Table of mean nearest-neighbour distance and band gap for crystals that contain oxygen

Listed are 9 crystals that contain oxygen with their mean nearest-neighbour distance and band gap, as calculated with LDA in SIESTA. The mean atomic mass is not a calculated result but follows from the chemical formula.

```
crystal,structure,mean nearest-neighbour distance (Å),mean atomic mass (u),band gap (eV)
BaMg3O4,Pm-3m,2.372,34.3,0.000
BaNbO3,cubic perovskite,2.194,55.6,0.000
HfSnO4,P4/mmm,2.178,60.2,0.638
Ba2BiSbO6,C2/m,2.175,70.1,1.604
SrHf2PbO6,P4_2/mcm,2.161,74.8,3.235
Mg3NiO4,Pm-3m,2.068,24.5,0.000
GeSb2O6,P-31m,2.061,45.8,1.228
WSO2,P4/mmm,1.995,62.0,0.000
GaCuO2,Cmc2_1,1.872,41.3,0.000
```

GaCuO2 has the smallest mean nearest-neighbour distance (1.872 Å), and BaMg3O4 the largest (2.372 Å). No consistent connection between band gap and mean nearest-neighbour distance appears in the table.